## Results for crystals of space group Fm-3m that contain oxygen: band gap, density and lattice parameter a

For 13 crystals of space group Fm-3m that contain oxygen, the band gap, density and lattice parameter a were calculated in the unnamed plane-wave code at the PBEsol level and are listed in the table.

```
crystal	band gap (eV)	density (g/cm³)	a (Å)
ZrCd2SiO6	0.000	6.607	7.62
Y2TiCoO6	0.000	5.919	7.53
MgCd2TeO6	0.000	6.699	7.77
Ca2LiOsO6	0.000	5.634	7.61
LaNbPb2O6	1.568	7.823	8.57
MgGe2TeO6	2.039	5.567	7.77
MgSn2TeO6	2.077	6.476	7.93
La2TiZnO6	2.340	6.775	7.82
HfTiPb2O6	2.410	9.446	8.03
ZrSnPb2O6	2.489	8.649	8.21
Ca2TiSiO6	2.499	4.130	7.40
MgPb2TeO6	2.548	8.680	7.97
Ba2ZrGeO6	3.900	6.796	8.05
```

The lattice parameter a and the density tend to rise together: where the lattice parameter a is larger, the density is usually higher. Compare LaNbPb2O6 and HfTiPb2O6: the lattice parameter a of LaNbPb2O6 is larger (8.57 Å against 8.03 Å), while its density of 7.823 g/cm³ is lower than the 9.446 g/cm³ of HfTiPb2O6. Likewise, MgGe2TeO6 has a larger lattice parameter a than Y2TiCoO6 (7.77 Å against 7.53 Å) but a density that is lower (5.567 g/cm³ against 5.919 g/cm³). Crystals that contain lead (4 of them) average 8.20 Å in lattice parameter a, compared with 7.72 Å for the remaining entries.